Calculated mean nearest-neighbour distance and effective electron mass for crystals of three elements

Here are 13 crystals of three elements with their mean nearest-neighbour distance and effective electron mass. These values come from rSCAN calculations run in GPAW 26.7.0.

| crystal | structure | mean nearest-neighbour distance (Å) | electron mass (mₑ) |
|---|---|---|---|
| RbKTe | half-Heusler | 3.625 | 0.310 |
| Rb2TeBr6 | Fm-3m | 2.959 | 0.406 |
| KLuS2 | R-3m | 2.817 | 0.517 |
| KNbSe3 | R3m | 2.625 | 0.445 |
| Mg3AsP | Cmme | 2.608 | 0.295 |
| TaIrGe | half-Heusler | 2.589 | 0.281 |
| TiPtGe | half-Heusler | 2.574 | 0.566 |
| MgZn2Se3 | P3m1 | 2.466 | 0.146 |
| GaB5As6 | Pmm2 | 2.105 | 0.290 |
| CaTiO3 | cubic perovskite | 2.086 | 0.587 |
| KLi7O4 | P-43m | 2.078 | 0.605 |
| YGaN2 | P-4m2 | 2.078 | 0.233 |
| MgZn2O3 | P3m1 | 1.966 | 0.254 |

Of all the entries, MgZn2O3 has the smallest mean nearest-neighbour distance (1.966 Å), while RbKTe has the largest (3.625 Å). For these crystals, knowing the effective electron mass doesn't tell you much about the mean nearest-neighbour distance.